# Crystals that contain titanium, computed density, density of states near the Fermi level and volume per atom

For 13 crystals that contain titanium, the density, density of states near the Fermi level and volume per atom were calculated with r2SCAN using GPAW 26.7.0. The results are collected in the following table. The mean atomic mass is derived from the formula alone and does not come from the calculations.

| crystal | density (g/cm³) | DOS within 0.2 eV of the Fermi level (states/eV per atom) | mean atomic mass (u) | volume per atom (Å³) |
|---|---|---|---|---|
| TiAl3 (Pmm2) | 3.35 | 0.6 | 32.2 | 15.958 |
| Hf2TiIrSi4 (Pm) | 9.39 | 0.4 | 88.7 | 15.685 |
| TiTaAl6 (C2/m) | 5.18 | 0.3 | 48.8 | 15.670 |
| Ti3Ir (Pm-3n) | 8.93 | 1.3 | 84.0 | 15.615 |
| HfTiNb2Si4 (Pm) | 6.97 | 0.5 | 65.6 | 15.609 |
| TiGa3 (Cu3Au type) | 6.90 | 0.5 | 64.3 | 15.462 |
| Ti2Al3Cu (Cm) | 4.40 | 0.7 | 40.0 | 15.112 |
| Ti2InN (P6_3/mmc) | 6.50 | 0.5 | 56.1 | 14.331 |
| Ti2Nb4C3 (P-3m1) | 6.76 | 0.8 | 55.9 | 13.736 |
| TiCoSiGe (Pmn2_1) | 6.42 | 0.5 | 51.9 | 13.413 |
| TiCrP (P-62m) | 5.71 | 0.5 | 43.6 | 12.678 |
| TiCo4Mo (F-43m) | 8.85 | 1.7 | 63.3 | 11.864 |
| TiTaC2 (R-3m) | 9.84 | 0.3 | 63.2 | 10.669 |

- The volume per atom ranges from 10.669 Å³ for TiTaC2 to 15.958 Å³ for TiAl3.
- For these crystals, knowing the volume per atom gives little indication of the density.
- Density is the ratio of the mean atomic mass to the volume per atom. When these are given in u and Å³, the ratio times 1.6605 is the density in g/cm³.
- For TiTaAl6 and Ti3Ir the volume per atom is 15.670 Å³ and 15.615 Å³, nearly equal, whereas the density is clearly different, 5.18 g/cm³ and 8.93 g/cm³.
- Averaged over the 3 crystals that contain aluminium, the volume per atom is 15.580 Å³. For the others the average is 13.906 Å³.